# Calculated band gap, effective electron mass and effective hole mass for crystals that contain antimony

Listed below are the band gap, effective electron mass and effective hole mass of 10 crystals that contain antimony. The values were calculated with VASP at the r2SCAN level. The crystal structures were not relaxed in these calculations but taken from a prior relaxation with r2SCAN+D3(BJ). Mean atomic masses were obtained from the formulae rather than from the calculations.

```
crystal       structure  band gap (eV)  electron mass (mₑ)  mean atomic mass (u)  hole mass (mₑ)
Sb4Se3S3         P2_1/m          1.002                0.34                  82.0             0.8
Sb8TeSe5S6           Pm          0.895                0.28                  84.4             1.1
BiSbS3               Cm          1.157                0.29                  85.4             2.1
Sb4Te2SeS3           Pm          0.540                0.27                  91.7             0.6
Sb8Te5SeS6           Pm          0.562                0.29                  94.2             0.6
Sb4Te3S3         P2_1/m          0.566                0.23                  96.6             0.5
Sb2Te2S              Cm          0.591                0.17                 106.2             0.4
Bi2Sb4Te3Se6       C2/m          0.595                0.13                 117.4             0.3
BiSbTe2Se          P2/m          0.313                0.10                 133.0             0.1
Bi2Sb2Te5Se         R3m          0.471                0.16                 137.8             0.2
```

A broad positive correlation between effective hole mass and band gap is observed, with a larger effective hole mass mostly going together with a larger band gap. An exception is provided by Sb4Te2SeS3 and Bi2Sb4Te3Se6: Sb4Te2SeS3 has the larger effective hole mass (0.6 mₑ against 0.3 mₑ), yet its band gap is smaller (0.540 eV against 0.595 eV).